**Calculated values of electron affinity, surface energy and ionisation energy across films that contain tin**

Using Quantum ESPRESSO at the PBE level, we calculated the electron affinity, surface energy and ionisation energy of 11 films that contain tin. The results are tabulated below.

| crystal | crystal structure | film | electron affinity (eV) | surface energy (J/m²) | ionisation energy (eV) |
|---|---|---|---|---|---|
| GeSnO4(110) | I4_1md | 7.0 Å | 6.3 | 0.81 | 7.982 |
| ZnSnO3(11-20) | R3c | 5.4 Å | 5.6 | 1.09 | 6.795 |
| TiSnO4(110) | I4_1md | 7.1 Å | 5.5 | 0.80 | 7.774 |
| Zr2SiSnO8(100) | I-4m2 | 6.8 Å | 4.8 | 0.50 | 7.175 |
| SnP(11-20) | P-3m1 | 4.2 Å | 4.4 | 0.44 | 4.453 |
| ZnSnAs2(11-20) | P3m1 | 4.2 Å | 4.0 | 0.37 | 5.328 |
| HfSnO4(001) | P2/c | 7.9 Å | 3.8 | 1.19 | 5.944 |
| SnPb2SeS2(11-20) | P3m1 | 6.4 Å | 3.8 | 0.38 | 4.386 |
| Na4SnS4(001) | P-42_1c | 7.0 Å | 3.8 | 0.35 | 5.889 |
| MgSnS2(110) | P4/mmm | 11.2 Å | 3.4 | 0.11 | 3.482 |
| Mg2Sn(111) | antifluorite | 7.9 Å | 3.1 | 0.44 | 3.543 |

In terms of electron affinity, the extremes are GeSnO4(110) (6.3 eV) and Mg2Sn(111) (3.1 eV). As a rule, though not in every case, the electron affinity is larger where the ionisation energy is higher.

HfSnO4(001) and SnP(11-20) go against this tendency. HfSnO4(001) has the higher ionisation energy (5.944 eV against 4.453 eV), yet its electron affinity is smaller (3.8 eV against 4.4 eV). The 5 crystals that contain oxygen have a mean electron affinity of 5.2 eV, compared with 3.8 eV for the rest.